The table below lists the mean nearest-neighbour distance, Fermi velocity and lattice parameter c of 7 crystals of the NiAs type, all of which were calculated with optB88-vdW in SIESTA.

| crystal | mean nearest-neighbour distance (Å) | mean Fermi velocity (×10⁵ m/s) | c (Å) |
|---|---|---|---|
| MoN | 2.1879 | 6.6 | 5.71 |
| NbN | 2.2249 | 4.3 | 5.61 |
| ScS | 2.6322 | 3.6 | 6.40 |
| ScSe | 2.7606 | 3.6 | 6.64 |
| ScTe | 2.9615 | 3.3 | 6.90 |
| HgTe | 3.0859 | 5.8 | 7.33 |
| KS | 3.1705 | 2.6 | 9.19 |

The calculated mean nearest-neighbour distance reaches its largest value for KS, namely 3.1705 Å, and its smallest for MoN, namely 2.1879 Å. The lattice parameter c and the mean nearest-neighbour distance broadly rise together: crystals whose lattice parameter c is larger usually also have a larger mean nearest-neighbour distance.

One pair that departs from this trend is MoN and NbN. Although the lattice parameter c of MoN is larger (5.71 Å compared with 5.61 Å), its mean nearest-neighbour distance of 2.1879 Å is smaller than the 2.2249 Å found for NbN. The series ScS 2.6322 Å, ScSe 2.7606 Å, ScTe 2.9615 Å differs only in one element, which moves down a group of the periodic table, and the mean nearest-neighbour distance grows with every step.